Poisson's ratio, shear modulus and elastic constant C11 in crystals of three elements

This table covers 13 crystals of three elements. Its columns give the Poisson's ratio, shear modulus and elastic constant C11. The numbers come from PET-MAD-S 1.6 calculations run in UPET 0.3.1.

| crystal | Poisson's ratio | shear modulus (GPa) | C11 (GPa) |
|---|---|---|---|
| ThBrN (P4/nmm) | 0.204 | 39 | 161.13 |
| Mg5Te3Se2 (R-3m) | 0.226 | 36 | 99.07 |
| Ga5As4P (R3m) | 0.236 | 42 | 129.27 |
| Li4AgI5 (R-3m) | 0.245 | 15 | 43.69 |
| Hf2VN3 (P-3m1) | 0.261 | 141 | 417.12 |
| NbAlC (R3m) | 0.269 | 88 | 355.81 |
| GaInAs2 (P3m1) | 0.270 | 32 | 100.95 |
| Li2AuGe (F-43m) | 0.272 | 37 | 86.72 |
| Ta3WC4 (R-3m) | 0.275 | 147 | 464.49 |
| LaGa3Ag (I-4m2) | 0.288 | 37 | 124.15 |
| TaNbC (P31m) | 0.308 | 106 | 372.43 |
| TlPbI3 (cubic perovskite) | 0.354 | 6 | 42.38 |
| LiBiBr6 (R-3) | 0.386 | 4 | 21.22 |

There is a tendency in the table. Crystals with a higher shear modulus generally show a higher elastic constant C11. It holds for most crystals, but not necessarily for all. The trend has exceptions, and Li2AuGe and GaInAs2 are one example. Li2AuGe has a higher shear modulus than GaInAs2 (37 GPa versus 32 GPa). Still, the elastic constant C11 of Li2AuGe is lower (86.72 GPa versus 100.95 GPa). Take the 3 crystals that contain carbon. Their elastic constant C11 averages 397.58 GPa. The other crystals average 122.57 GPa.